Table of band gaps for crystals of space group P3m1 that contain oxygen

Using Elk 10.4.9 and PBEsol, we obtained the band gaps of 7 crystals of space group P3m1 that contain oxygen, listed in the table that follows. Before the calculations reported here, each structure was relaxed with PBE. The mean atomic mass in the table is not a calculated quantity. It follows directly from the chemical formula.

| crystal | mean atomic mass (u) | band gap (eV) |
|---|---|---|
| YAlO3 | 32.78 | 2.540 |
| ZrHfTiO6 | 45.95 | 1.819 |
| LaScO3 | 46.37 | 3.435 |
| ZrHfSnO6 | 53.82 | 2.473 |
| LaYO3 | 55.16 | 3.941 |
| LaLu2ScO6 | 62.98 | 3.416 |
| LaLuO3 | 72.38 | 4.003 |

Looking at the band gap, the largest value belongs to LaLuO3 (4.003 eV) and the smallest to ZrHfTiO6 (1.819 eV). As a rule, though not a strict one, the mean atomic mass increases along with the band gap. YAlO3 and ZrHfTiO6 run against this pattern. YAlO3 has the larger band gap (2.540 eV vs. 1.819 eV), and still its mean atomic mass, 32.78 u, is lower than the 45.95 u found for ZrHfTiO6. LaScO3 and LaLu2ScO6 have almost the same band gap (3.435 eV and 3.416 eV) but a clearly different mean atomic mass: 46.37 u against 62.98 u.